## Minimum direct gaps for a set of crystals that contain selenium

We calculate the minimum direct gaps of 12 crystals that contain selenium. We use PBE and run the calculations in FLEUR. The table below shows the results. The crystal structures come from an earlier relaxation with PBEsol. The column of mean atomic mass needs no calculation. The formula determines it.

```
crystal             minimum direct gap (eV)  mean atomic mass (u)
PbSe (rock salt)                      0.262                   143
Pb2SeS (R-3m)                         0.269                   131
HgPb2SeS2 (P3m1)                      0.556                   126
Ge4Sn3Te3Se4 (R3m)                    0.232                    96
Zn2TeSe (R3m)                         0.608                    84
La2SeO2 (P-3m1)                       2.588                    78
Sc2GaInSe6 (R3)                       0.505                    75
MgCdSe2 (I-42d)                       1.613                    74
YAlSe3 (R-3c)                         0.731                    71
Cu2Se (Pn-3m)                         1.710                    69
ZnBeSe2 (P3m1)                        2.310                    58
LiCoSe2 (R-3m)                        0.656                    56
```

The minimum direct gap and the mean atomic mass tend to move in opposite directions. A larger minimum direct gap usually goes with a lower mean atomic mass. An exception is La2SeO2 against LiCoSe2. Its minimum direct gap is larger (2.588 eV against 0.656 eV), yet its mean atomic mass is higher (78 u against 56 u). La2SeO2 has the largest minimum direct gap in the table, at 2.588 eV. Ge4Sn3Te3Se4 has the smallest, at 0.232 eV.